Computed values of mean nearest-neighbour distance and surface energy for films that contain silicon

UPET calculations with PET-MAD-S 1.6 provided the mean nearest-neighbour distance and surface energy of the 11 films that contain silicon in the table.

| crystal | crystal structure | film | mean nearest-neighbour distance (Å) | surface energy (J/m²) |
|---|---|---|---|---|
| ZnSiBi2(11-20) | R3m | 6.8 Å | 2.641 | 0.29 |
| SiS2(110) | I-42d | 9.7 Å | 2.081 | 0.66 |
| Pd2SiGe(100) | P2_1 | 9.8 Å | 2.457 | 0.78 |
| CaSi2(11-20) | R-3m | 5.8 Å | 2.558 | 0.84 |
| SnSiO4(100) | Pmn2_1 | 5.9 Å | 1.758 | 0.87 |
| Si2GeC(100) | Pmn2_1 | 4.9 Å | 1.974 | 1.01 |
| Co2NiSi6(10-10) | P-3m1 | 13.0 Å | 2.273 | 1.98 |
| ZrTiSi4(110) | F222 | 6.4 Å | 2.493 | 2.12 |
| VSi2(0001) | P6_422 | 6.3 Å | 2.459 | 2.34 |
| TiTaSi4(110) | F222 | 6.2 Å | 2.474 | 2.66 |
| IrSi(100) | Pnma | 5.6 Å | 2.341 | 2.68 |

The values show no systematic dependence of the surface energy on the mean nearest-neighbour distance. Pd2SiGe(100) and TiTaSi4(110) have nearly the same mean nearest-neighbour distance (2.457 Å and 2.474 Å) but clearly different values of surface energy (0.78 J/m² and 2.66 J/m²).